Listed in the table are the mean nearest-neighbour distance, minimum direct gap and density of 13 crystals of space group P3m1, computed with LAK using the VASP code. Do not mistake the mean atomic mass for a computed property, because it comes straight from the formula of each crystal.

```
crystal     mean nearest-neighbour distance (Å)  minimum direct gap (eV)  mean atomic mass (u)  density (g/cm³)
ZnPb3Se2S2                                 2.70                     1.92                113.63              5.7
CdHg2S3                                    2.60                     0.38                101.63              6.2
Zn3HgSe2S2                                 2.43                     1.37                 77.35              5.4
AlInAsP                                    2.50                     1.52                 61.92              4.1
Si2Sn                                      2.49                     0.55                 58.29              3.8
Si5Ge7                                     2.43                     0.79                 54.07              4.0
AlBSbP                                     2.18                     1.59                 47.63              3.9
Mg2SeS                                     2.49                     3.86                 39.91              2.7
MgGeN2                                     1.89                     0.76                 31.24              4.3
TiC                                        2.06                     0.57                 29.94              4.3
SiC                                        1.89                     3.78                 20.05              3.2
Al2BN3                                     1.72                     5.25                 17.80              3.3
SiC3                                       1.66                     3.96                 16.03              3.3
```

Crystals with a higher mean atomic mass tend to have a higher density as well, although the trend is not strict. Not every pair follows this pattern. Compare Si2Sn and TiC: Si2Sn has the higher mean atomic mass, 58.29 u to 29.94 u, and still its density, 3.8 g/cm³, is lower than the 4.3 g/cm³ of TiC. The lower density of Si2Sn compared with TiC comes from the larger space its atoms occupy, 25.540 Å³ per atom against 11.622 Å³. This is enough to overcome the heavier atoms of Si2Sn, because density is simply mass per atom divided by volume per atom. It helps to split the table in two. Of the crystals, 4 contain sulfur, and their mean density is 5.0 g/cm³, whereas the other crystals have a mean of 3.8 g/cm³. At one end of the range is CdHg2S3, whose density is highest in the table at 6.2 g/cm³, and at the other end is Mg2SeS, whose density is lowest, at 2.7 g/cm³.